## Crystals of four elements: maximum atomic spin moment and volume per atom

We calculated the maximum atomic spin moment and volume per atom of 7 crystals of four elements. The method was LDA, and the program was VASP 6.6.1. The mean atomic mass in the table comes from the formula alone. No calculation was needed for it.

```json
[
  {"crystal": "EuZnSiSe4", "structure": "Ama2", "max. spin moment of an atom (μB)": 6.63, "volume per atom (Å³)": 23.59, "mean atomic mass (u)": 80.19},
  {"crystal": "MnPdSeO", "structure": "Cm", "max. spin moment of an atom (μB)": 2.62, "volume per atom (Å³)": 13.68, "mean atomic mass (u)": 64.08},
  {"crystal": "BaEuTi2O6", "structure": "I-42m", "max. spin moment of an atom (μB)": 6.45, "volume per atom (Å³)": 11.77, "mean atomic mass (u)": 48.10},
  {"crystal": "Sr2NiWO6", "structure": "I4/m", "max. spin moment of an atom (μB)": 1.52, "volume per atom (Å³)": 11.67, "mean atomic mass (u)": 51.38},
  {"crystal": "Fe3CoNiPt", "structure": "P4mm", "max. spin moment of an atom (μB)": 2.67, "volume per atom (Å³)": 11.46, "mean atomic mass (u)": 80.04},
  {"crystal": "LuFe2B2C", "structure": "I4/mmm", "max. spin moment of an atom (μB)": 1.46, "volume per atom (Å³)": 10.18, "mean atomic mass (u)": 53.38},
  {"crystal": "Mg2TiMnO6", "structure": "P4/mmm", "max. spin moment of an atom (μB)": 2.46, "volume per atom (Å³)": 10.16, "mean atomic mass (u)": 24.74}
]
```

The volume per atom of EuZnSiSe4 is the largest in this set, at 23.59 Å³. At the other end, Mg2TiMnO6 has a volume per atom of 10.16 Å³. Crystals with a larger maximum atomic spin moment tend to have a larger volume per atom. The trend is not strict. An example against the trend is BaEuTi2O6. Its maximum atomic spin moment of 6.45 μB exceeds the 2.62 μB of MnPdSeO. Its volume per atom of 11.77 Å³ is nonetheless smaller than that of MnPdSeO, which is 13.68 Å³.